Here are 9 crystals that contain tin together with their volumes per atom. These values are calculated, not measured: the method is GFN1-xTB, and the program is tblite 0.8.0. The mean atomic mass is not a result of the calculations. It follows directly from the chemical formula.

\begin{tabular}{lrrr}
\hline
crystal & structure & volume per atom (Å³) & mean atomic mass (u) \\
\hline
Si9Sn2C & P3 & 20.71 & 41.85 \\
Si12Sn3C & I-4m2 & 21.58 & 44.07 \\
Ge5SnC6 & Cm & 12.52 & 46.16 \\
Si4Ge4SnC & Imm2 & 20.82 & 53.36 \\
SiGe2Sn & P3m1 & 25.55 & 73.01 \\
SiGe2Sn & Pmm2 & 25.54 & 73.01 \\
Si3Ge3Sn4 & Imm2 & 26.76 & 77.70 \\
Ge11Sn5 & Pmm2 & 26.59 & 87.03 \\
SiSn7 & P-43m & 32.48 & 107.38 \\
\hline
\end{tabular}

The largest volume per atom in the table belongs to SiSn7 (32.48 Å³). The smallest belongs to Ge5SnC6 (12.52 Å³). Comparing the columns, crystals with a higher mean atomic mass mostly have a larger volume per atom as well. Compare Ge5SnC6 and Si9Sn2C. Ge5SnC6 has the higher mean atomic mass, 46.16 u against 41.85 u. But its volume per atom, 12.52 Å³, is smaller than the 20.71 Å³ of Si9Sn2C.